**Volume per atom and band gap in crystals that contain selenium**

Here we look at 7 crystals that contain selenium. The table shows their volume per atom and band gap. We calculated these values with r2SCAN, using the unnamed code.

| crystal | structure | volume per atom (Å³) | band gap (eV) |
|---|---|---|---|
| PdSe | P4_2/m | 20.05 | 0.000 |
| Hg3Te2Se | P3m1 | 33.49 | 0.000 |
| NaLuSeS | I4_1md | 22.54 | 2.318 |
| ZnCd2Se3 | Cc | 26.63 | 1.231 |
| Ta3NbSe8 | C2/m | 22.42 | 0.000 |
| Na3PSe2S2 | Fmm2 | 22.98 | 2.004 |
| PbSeS | Ima2 | 25.56 | 0.205 |

Let us start with the volume per atom. Hg3Te2Se has the largest volume per atom in the table, at 33.49 Å³. PdSe has the smallest, at 20.05 Å³. Next, compare the band gap with the volume per atom. In this table, the two show no clear relation.